## Formation energy and Fermi velocity in a set of crystals of two elements

Here we look at 14 crystals of two elements. Their formation energy and Fermi velocity were calculated with OFR2 in VASP and are given in the table. The mean atomic mass simply follows from each formula and does not come from the calculations.

| crystal | mean atomic mass (u) | formation energy (eV/atom) | mean Fermi velocity (×10⁵ m/s) |
|---|---|---|---|
| AuSn (R-3m) | 157.8 | -0.1256 | 13.5 |
| LaN2 (I4/mmm) | 55.6 | -1.1088 | 4.6 |
| V2Ga (I4/mmm) | 57.2 | -0.2272 | 2.7 |
| Ni3Sn (Cu3Au type) | 73.7 | -0.1782 | 1.5 |
| VRh (CsCl type) | 76.9 | -0.2072 | 3.2 |
| IrRu (WC type) | 146.6 | -0.0288 | 5.5 |
| PtRu (WC type) | 148.1 | 0.1259 | 3.6 |
| V2In (I4/mmm) | 72.2 | 0.0018 | 3.6 |
| V2Al (I4/mmm) | 43.0 | -0.2058 | 2.8 |
| VAu3 (Cu3Au type) | 160.5 | 0.0643 | 3.1 |
| BiTe (P6_3/mmc) | 168.3 | 0.1325 | 4.6 |
| AuSn (NiAs type) | 157.8 | -0.1626 | 11.4 |
| InSb (C2/m) | 118.3 | 0.1084 | 11.3 |
| Pt3Ru (Cu3Au type) | 171.6 | 0.0652 | 3.4 |

The mean atomic mass and the formation energy mostly rise together here. The tendency does not hold everywhere. Compare AuSn (R-3m) and InSb: the mean atomic mass is 157.8 u for AuSn (R-3m) and 118.3 u for InSb, while the formation energy is -0.1256 eV/atom for AuSn (R-3m) and 0.1084 eV/atom for InSb, so the formation energy of AuSn (R-3m) is lower. The tendency does not hold for VAu3 and PtRu either. The mean atomic mass is higher for VAu3 (160.5 u) than for PtRu (148.1 u), but the formation energy of VAu3 is lower, 0.0643 eV/atom as opposed to 0.1259 eV/atom. BiTe has the highest formation energy here, 0.1325 eV/atom, while LaN2 has the lowest formation energy, -1.1088 eV/atom. Replacing one element by heavier members of its group, V2Al -0.2058 eV/atom, V2Ga -0.2272 eV/atom, V2In 0.0018 eV/atom, does not shift the formation energy the same way at every step.